**A comparison of density, minimum direct gap and lattice parameter a among crystals of space group P3m1**

This screening covered 12 crystals of space group P3m1. Their density, minimum direct gap and lattice parameter a were computed with revPBE+D3(BJ) in SIESTA and are collected in the table.

| crystal | density (g/cm³) | minimum direct gap (eV) | a (Å) |
|---|---|---|---|
| MgCd2Te2Se | 5.2 | 0.775 | 4.47 |
| ZnCd2Te2Se | 5.8 | 0.701 | 4.38 |
| In3AsP2 | 5.0 | 0.410 | 4.22 |
| Al2InAs3 | 4.4 | 1.052 | 4.11 |
| In8Te2Se3S3 | 5.4 | 0.202 | 4.07 |
| Ga3AsP2 | 4.5 | 1.392 | 3.91 |
| Al3AsP2 | 2.9 | 2.523 | 3.89 |
| Ga3InSe4 | 5.1 | 0.563 | 3.87 |
| Ga8Te2Se3S3 | 4.9 | 0.410 | 3.80 |
| SnSeS | 5.4 | 0.859 | 3.78 |
| Al8Te2Se3S3 | 3.5 | 1.349 | 3.73 |
| ZnSiN2 | 4.9 | 0.926 | 3.03 |

In8Te2Se3S3 and Al3AsP2 mark the lower and upper limits of the minimum direct gap, with 0.202 eV and 2.523 eV respectively. Sorting the table by minimum direct gap shows the density mostly decreasing as the minimum direct gap increases. SnSeS goes against the trend when set beside Ga8Te2Se3S3. Its minimum direct gap is larger, 0.859 eV against 0.410 eV, while its density is higher, 5.4 g/cm³ against 4.9 g/cm³. The tendency fails for ZnCd2Te2Se and In3AsP2 as well. Although ZnCd2Te2Se is the one with the larger minimum direct gap, at 0.701 eV versus 0.410 eV, its density of 5.8 g/cm³ is higher than the 5.0 g/cm³ of In3AsP2.